The band gap and effective hole mass of crystals of two elements

For this report, the band gap and effective hole mass of 10 crystals of two elements were calculated with LDA using FLEUR MaX-R8.1, and the results are collected in the following table. For the structures, I used geometries that had been relaxed earlier with PBEsol. While the other values come from the calculations, the mean atomic mass is fixed by the formula of each crystal.

```
crystal             mean atomic mass (u)  band gap (eV)  hole mass (mₑ)
Na3P (P6_3/mmc)                       25          0.373            0.19
PbTe (zinc blende)                   167          0.368            0.41
Ga2S3 (R-3c)                          47          0.419            0.54
TiO2 (fluorite)                       27          1.027            0.58
Hf3N4 (Fd-3m)                         84          0.705            0.62
RbH (rock salt)                       43          2.494            0.77
NaBr (rock salt)                      51          3.841            0.91
LiCl (rock salt)                      21          6.218            1.25
PbCl2 (fluorite)                      93          3.116            1.29
CdF2 (fluorite)                       50          2.769            2.74
```

The effective hole mass and the band gap appear to be linked, since a larger effective hole mass generally comes with a larger band gap in this set. CdF2 does not follow this trend, however: its effective hole mass is larger than that of NaBr (2.74 mₑ against 0.91 mₑ), yet its band gap, 2.769 eV, is smaller than the 3.841 eV of NaBr. The effective hole mass ranges from 0.19 mₑ for Na3P, which has the smallest effective hole mass, up to 2.74 mₑ for CdF2, which has the largest effective hole mass.